Values of minimum direct gaps for 10 crystals that contain magnesium. They were calculated in VASP 6.6.1 with r2SCAN+D3(BJ). Relaxation of the structures was done earlier, with r2SCAN. The mean atomic mass is not a calculated result. It follows from the formula.

```
crystal               mean atomic mass (u)  minimum direct gap (eV)
MgHgSe2 (R3m)                         95.7                      0.6
Mg2Cd2Te3S (Pmm2)                     86.0                      1.6
MgPbAsP (I2_12_12_1)                  84.4                      0.5
Mg3HgSe2S2 (P3m1)                     61.9                      1.5
Mg6TeSe3S2 (P3m1)                     47.9                      2.0
MgSnO2 (P2_1/m)                       43.8                      2.7
Mg3Cd2O5 (R-3m)                       37.8                      2.4
Mg2SnO4 (Imma)                        33.0                      3.5
MgZnO2 (R3m)                          30.4                      2.0
Mg2GeO4 (P-3m1)                       26.5                      4.3
```

A higher mean atomic mass mostly goes with a smaller minimum direct gap in this table. An example that breaks the trend is MgSnO2, whose mean atomic mass of 43.8 u is higher than the 30.4 u of MgZnO2, but whose minimum direct gap of 2.7 eV is larger than the 2.0 eV of MgZnO2. The mean minimum direct gap is 3.0 eV over the 5 crystals that contain oxygen. Over the others it is 1.2 eV. Minimum direct gap ranges from 0.5 eV for MgPbAsP to 4.3 eV for Mg2GeO4.